Values of change in volume per atom and distance to the site's neighbours calculated for point defects in crystals that contain titanium

The table lists the change in volume per atom and distance to the site's neighbours of 8 point defects in crystals that contain titanium, calculated with PET-OMAD-S in UPET.

```json
[
  {"crystal": "TiWO5", "crystal structure": "Pmn2_1", "defect": "10% N", "change in volume (%)": 0.0, "mean distance to neighbours (Å)": 1.874},
  {"crystal": "TiMoN2", "crystal structure": "P-6m2", "defect": "O-doped, cell of 36 atoms", "change in volume (%)": 0.2, "mean distance to neighbours (Å)": 2.174},
  {"crystal": "Ti3Nb3Al2C4", "crystal structure": "P-3m1", "defect": "16.7% Sc", "change in volume (%)": 1.3, "mean distance to neighbours (Å)": 2.184},
  {"crystal": "Zr2Ti3N5", "crystal structure": "I4/mmm", "defect": "20% C", "change in volume (%)": 1.6, "mean distance to neighbours (Å)": 2.222},
  {"crystal": "Hf3TiC4", "crystal structure": "Cmmm", "defect": "8.33% Nb", "change in volume (%)": -0.7, "mean distance to neighbours (Å)": 2.266},
  {"crystal": "Ti2Si3Ge", "crystal structure": "C2", "defect": "16.7% As", "change in volume (%)": 1.4, "mean distance to neighbours (Å)": 2.717},
  {"crystal": "Ti2GaN", "crystal structure": "P6_3/mmc", "defect": "Ge-doped, cell of 32 atoms", "change in volume (%)": -0.3, "mean distance to neighbours (Å)": 2.854},
  {"crystal": "Ti", "crystal structure": "Cmmm", "defect": "2.78% Hf, +3% biaxial strain in the (10-10) plane", "change in volume (%)": 0.5, "mean distance to neighbours (Å)": 3.028}
]
```

Across the table, the change in volume per atom varies without evident dependence on the distance to the site's neighbours.